Table of maximum shift of a host atom, gap between filled and empty levels, outward shift of the neighbours and defect formation energy for point defects in crystals that contain zirconium

r2SCAN calculations in VASP give the maximum shift of a host atom, gap between filled and empty levels, outward shift of the neighbours and defect formation energy of the 9 point defects in crystals that contain zirconium listed here.

```
crystal,crystal structure,defect,max. shift of a host atom (Å),gap between filled and empty levels (eV),mean outward shift of neighbours (Å),defect formation energy (eV)
ZrTiPt2Sn2,R3m,"Pt-on-Ti antisite, cell of 24 atoms",0.06,0.0,0.056,3.755
ZrSO,P4/nmm,"Zr vacancy, cell of 23 atoms",0.18,0.0,0.177,11.527
ZrCoBi,half-Heusler,"Zr-on-Co antisite, cell of 24 atoms",0.24,0.0,0.169,5.170
ZrSnSe2S2,Cm,"S-on-Sn antisite, cell of 24 atoms",0.25,0.2,-0.047,2.650
Zr3SiO8,Cmmm,"O vacancy (next to 3 Zr), cell of 23 atoms",0.28,0.6,-0.064,6.734
ZrSnS4,Pc,"S-on-Sn antisite, cell of 24 atoms",0.32,0.9,0.012,2.538
Zr3N4,I-43d,"Zr vacancy, cell of 27 atoms",0.82,0.3,0.449,12.002
ZrHfO4,Pc,"Hf vacancy, cell of 23 atoms",0.91,0.4,0.211,17.109
Zr3Si3N8,R3,"Si vacancy, cell of 27 atoms",0.93,0.7,0.471,6.923
```

Maximum shift of a host atom and gap between filled and empty levels tend to rise together, with a larger maximum shift of a host atom mostly paired with a larger gap between filled and empty levels. One exception is the Zr vacancy in Zr3N4. Its maximum shift of a host atom is larger than that of the O vacancy in Zr3SiO8, 0.82 Å against 0.28 Å, but its gap between filled and empty levels is smaller, 0.3 eV against 0.6 eV.

All defects are neutral. Their energies assume that atoms are exchanged with the pure elements.